Listed below are the ionisation energy, minimum direct gap and electron affinity of 6 films that contain indium. The values were calculated with VASP at the BLYP level. The crystal structures had been relaxed beforehand with PBEsol.

| crystal | crystal structure | film | ionisation energy (eV) | minimum direct gap (eV) | electron affinity (eV) |
|---|---|---|---|---|---|
| AlInCdO4(11-20) | R3m | 8.3 Å | 5.75 | 1.346 | 4.42 |
| GaInTe2(11-20) | R-3m | 4.2 Å | 4.95 | 0.493 | 4.45 |
| In2AsP(11-20) | P3m1 | 8.4 Å | 4.98 | 1.257 | 3.73 |
| Al2GaIn2P5(11-20) | R3m | 8.0 Å | 5.23 | 1.736 | 3.78 |
| InI(001) | Cmcm | 7.0 Å | 4.99 | 1.856 | 3.20 |
| InCu3O2(0001) | R-3m | 13.0 Å | 4.14 | 0.441 | 3.69 |

With 1.856 eV, the minimum direct gap of InI(001) is the largest in the set. The smallest minimum direct gap, 0.441 eV, is calculated for InCu3O2(0001). As a general tendency, crystals whose ionisation energy is higher also have a larger minimum direct gap.

One counterexample is found in AlInCdO4(11-20), whose ionisation energy is higher than that of InI(001) (5.75 eV against 4.99 eV) while its minimum direct gap is smaller (1.346 eV against 1.856 eV). GaInTe2(11-20) and In2AsP(11-20) have nearly the same ionisation energy (4.95 eV and 4.98 eV) but clearly different minimum direct gaps (0.493 eV and 1.257 eV).